**Calculated band gap and effective hole mass for crystals of two elements**

Using FLEUR MaX-R8.1 and PBE, the band gap and effective hole mass were calculated for 19 crystals of two elements, as listed in the table below. The crystal structures were relaxed with PBEsol before these calculations. Unlike the other columns, the mean atomic mass is not computed but simply read off from the formula. Band gaps calculated with PBE are usually smaller than measured ones.

| crystal | mean atomic mass (u) | band gap (eV) | hole mass (mₑ) |
|---|---|---|---|
| PbS (rock salt) | 120 | 0.30 | 0.11 |
| Si5Sn (Imm2) | 43 | 0.32 | 0.19 |
| Si3Ge (P3m1) | 39 | 0.39 | 0.20 |
| Li3Sb (P6_3/mmc) | 36 | 0.45 | 0.44 |
| Si3Ge (Pmn2_1) | 39 | 0.54 | 0.19 |
| PbTe (rock salt) | 167 | 0.72 | 0.10 |
| CdTe (zinc blende) | 120 | 0.75 | 0.15 |
| CsAu (CsCl type) | 165 | 0.87 | 0.15 |
| BP (wurtzite) | 21 | 0.99 | 0.37 |
| TiO2 (fluorite) | 27 | 1.14 | 0.57 |
| ZnSe (zinc blende) | 72 | 1.37 | 0.23 |
| GaP (zinc blende) | 50 | 1.58 | 0.21 |
| AlP (zinc blende) | 29 | 1.59 | 0.35 |
| MgSe (rock salt) | 52 | 1.82 | 0.36 |
| TlCl (CsCl type) | 120 | 1.93 | 0.37 |
| RbH (rock salt) | 43 | 2.89 | 0.87 |
| CaCl2 (fluorite) | 37 | 4.84 | 0.92 |
| KCl (rock salt) | 37 | 5.26 | 1.64 |
| BaCl2 (fluorite) | 69 | 5.66 | 1.20 |

Crystals with a larger effective hole mass mostly have a larger band gap as well. It does not hold for Li3Sb and GaP. Here the crystal with the larger effective hole mass, Li3Sb (0.44 mₑ against 0.21 mₑ), is also the one whose band gap is smaller (0.45 eV against 1.58 eV).